### Substitution energy and distance to the site's neighbours of point defects in crystals that contain titanium

The table lists the substitution energy and distance to the site's neighbours of 17 point defects in crystals that contain titanium, calculated with PBEsol in VASP.

| crystal | crystal structure | defect | substitution energy (eV) | mean distance to neighbours (Å) |
|---|---|---|---|---|
| MgTiAu2Ge2 | R3m | P-doped, cell of 24 atoms | 0.665 | 2.8876 |
| Ti | hcp | Mo-doped, +1.6% biaxial strain in the (0001) plane, cell of 36 atoms | 0.656 | 2.8699 |
| Sr2TiTaO6 | P4/mmm | Ba-doped, cell of 40 atoms | 0.193 | 2.8468 |
| TiAl4Ag2Mo | P4/mmm | Ta-doped, cell of 32 atoms | 0.386 | 2.7322 |
| Ti2NbAs2C | P3m1 | Zr-doped, cell of 24 atoms | -0.076 | 2.6501 |
| TiRuGe | P4/nmm | Si-doped, cell of 24 atoms | -0.291 | 2.6387 |
| TiAlCu6 | Pmm2 | Si-doped, cell of 32 atoms | 0.626 | 2.5589 |
| HfTiN | Cmmm | Pb-doped, cell of 24 atoms | 4.635 | 2.4910 |
| Hf2TiCN2 | P3m1 | P-doped, cell of 24 atoms | 1.208 | 2.3854 |
| HfTiCO | R3m | Zr-doped, cell of 28 atoms | -0.004 | 2.2689 |
| Hf2Ti2CN3 | P4/mmm | B-doped, cell of 32 atoms | 0.620 | 2.2227 |
| HfTi2CN2 | I4/mmm | B-doped, cell of 30 atoms | 1.187 | 2.2161 |
| TiZn2O4 | P4_322 | Bi-doped, cell of 28 atoms | 7.173 | 2.2075 |
| Ti3CN2 | P-3m1 | Hf-doped, cell of 24 atoms | 0.218 | 2.1862 |
| Ba2TiSnO6 | Fm-3m | In-doped, cell of 40 atoms | 2.113 | 2.1466 |
| BaSr2Ti3O9 | P-3m1 | Hf-doped, cell of 30 atoms | -0.952 | 2.0438 |
| Sr2HfTiO6 | I4/m | Ga-doped, cell of 40 atoms | 5.936 | 1.9824 |

The largest distance to the site's neighbours was found for P-doped MgTiAu2Ge2, at 2.8876 Å. The smallest distance to the site's neighbours belonged to Ga-doped Sr2HfTiO6, at 1.9824 Å. In these results, distance to the site's neighbours and substitution energy did not appear to be related in any clear way. All defects were treated as neutral. Their energies referred to atoms exchanged with the pure elements.